Longitudinal speed of sound and lattice parameter a of crystals with the cubic Laves structure

All values in this table were calculated with r2SCAN, using VASP. It covers the longitudinal speed of sound and lattice parameter a of 9 crystals with the cubic Laves structure.

```
crystal  longitudinal speed of sound (km/s)  a (Å)
BaAl2                                 4.616   8.50
SrAl2                                 5.654   8.26
Au2Pb                                 2.845   8.05
YPt2                                  4.484   7.65
ZrW2                                  5.049   7.64
ZrMo2                                 5.688   7.60
ScAl2                                 8.099   7.55
ZrCr2                                 5.989   7.09
V2W                                   5.833   6.97
```

- A larger lattice parameter a mostly went together with a lower longitudinal speed of sound.
- The trend did not hold for BaAl2 compared with Au2Pb. Although BaAl2 had the larger lattice parameter a (8.50 Å versus 8.05 Å), its longitudinal speed of sound (4.616 km/s) was higher than that of Au2Pb (2.845 km/s).
- Comparing SrAl2 with YPt2 gave one more exception. For SrAl2, the lattice parameter a was larger (8.26 Å as opposed to 7.65 Å), whereas the longitudinal speed of sound was higher (5.654 km/s as opposed to 4.484 km/s).
- For ZrCr2 5.989 km/s, ZrMo2 5.688 km/s, ZrW2 5.049 km/s, with one element moving down its group, each step gave a lower longitudinal speed of sound.